## Crystals that contain sulfur compared by bulk modulus, formation energy, minimum optical phonon frequency and elastic constant C13

Using UPET 0.3.1, the bulk modulus, formation energy, minimum optical phonon frequency and elastic constant C13 of 9 crystals that contain sulfur were calculated with PET-MAD-S 1.6. The results are set out in the table below.

```json
[
  {"crystal": "Hg3SeS2 (I-4m2)", "bulk modulus (GPa)": 51.0, "formation energy (eV/atom)": -0.2331, "min. optical phonon at Γ (cm⁻¹)": 21.93, "C13 (GPa)": 47},
  {"crystal": "BeAg2GeS4 (I-42m)", "bulk modulus (GPa)": 65.8, "formation energy (eV/atom)": -0.5232, "min. optical phonon at Γ (cm⁻¹)": 48.63, "C13 (GPa)": 51},
  {"crystal": "Ta2SeS (P-6m2)", "bulk modulus (GPa)": 154.3, "formation energy (eV/atom)": -0.5549, "min. optical phonon at Γ (cm⁻¹)": 89.37, "C13 (GPa)": 136},
  {"crystal": "Cd2SnPb2S5 (R3m)", "bulk modulus (GPa)": 63.4, "formation energy (eV/atom)": -0.6553, "min. optical phonon at Γ (cm⁻¹)": 33.56, "C13 (GPa)": 49},
  {"crystal": "LiSbS2 (R-3m)", "bulk modulus (GPa)": 45.3, "formation energy (eV/atom)": -0.7607, "min. optical phonon at Γ (cm⁻¹)": -44.65, "C13 (GPa)": 26},
  {"crystal": "Zn4CdSe2S3 (R3m)", "bulk modulus (GPa)": 65.1, "formation energy (eV/atom)": -0.9026, "min. optical phonon at Γ (cm⁻¹)": 34.18, "C13 (GPa)": 41},
  {"crystal": "TiZnCu2S4 (I-42m)", "bulk modulus (GPa)": 82.4, "formation energy (eV/atom)": -0.9311, "min. optical phonon at Γ (cm⁻¹)": 72.67, "C13 (GPa)": 72},
  {"crystal": "LuAgSeS (I4_1md)", "bulk modulus (GPa)": 75.6, "formation energy (eV/atom)": -1.4375, "min. optical phonon at Γ (cm⁻¹)": 26.04, "C13 (GPa)": 49},
  {"crystal": "Zr4Te3SeS4 (R3m)", "bulk modulus (GPa)": 37.6, "formation energy (eV/atom)": -1.4978, "min. optical phonon at Γ (cm⁻¹)": 58.41, "C13 (GPa)": 19}
]
```

No crystal in the table exceeds Ta2SeS in bulk modulus, which reaches 154.3 GPa there, and none falls below Zr4Te3SeS4, at 37.6 GPa. There is a tendency for elastic constant C13 and bulk modulus to go together: a higher elastic constant C13 generally comes with a higher bulk modulus. The tendency has exceptions. One is Hg3SeS2, which has a higher elastic constant C13 than Zn4CdSe2S3 (47 GPa against 41 GPa) but a bulk modulus of 51.0 GPa, lower than the 65.1 GPa of Zn4CdSe2S3.

Where the table gives a negative phonon frequency, the frequency is in fact imaginary. This means the structure cannot be stable as it stands. Not every crystal considered here is necessarily one that can be made. Calculations of this type do not decide the question, and some of the crystals exist only on paper.